**Table of density, mean nearest-neighbour distance and formation energy for crystals that contain germanium**

The table lists 10 crystals that contain germanium. For each, it gives the density, mean nearest-neighbour distance and formation energy. All values were calculated with PBEsol in VASP. Keep one limit in mind. The calculations do not show which crystals can be made. Some exist only in theory.

| crystal | density (g/cm³) | mean nearest-neighbour distance (Å) | formation energy (eV/atom) |
|---|---|---|---|
| Zr3Si6Ge3N16 (P1) | 4.2 | 1.774 | -0.9636 |
| GeCS4 (I-4) | 3.1 | 1.898 | 0.0678 |
| Si4Ge2SnC (Pm) | 4.2 | 2.180 | 0.2453 |
| Ni3Mo3SiGe2 (P-6) | 9.1 | 2.378 | -0.3369 |
| PdRuSiGe (Pmn2_1) | 8.9 | 2.436 | -0.5468 |
| TaSiGe2 (P-4m2) | 6.4 | 2.438 | 0.7049 |
| Na2SrGeS4 (I-42m) | 2.9 | 2.442 | -1.1639 |
| ZrCoGe2 (P4/nmm) | 7.8 | 2.535 | -0.6299 |
| Ge5Sn2Pb (R3m) | 6.0 | 2.583 | 0.1455 |
| CuPd2Ge (Heusler) | 10.6 | 2.609 | -0.3459 |

The formation energy and the density show no clear relation in this table. Among these crystals, TaSiGe2 has the highest formation energy. Na2SrGeS4 has the lowest one.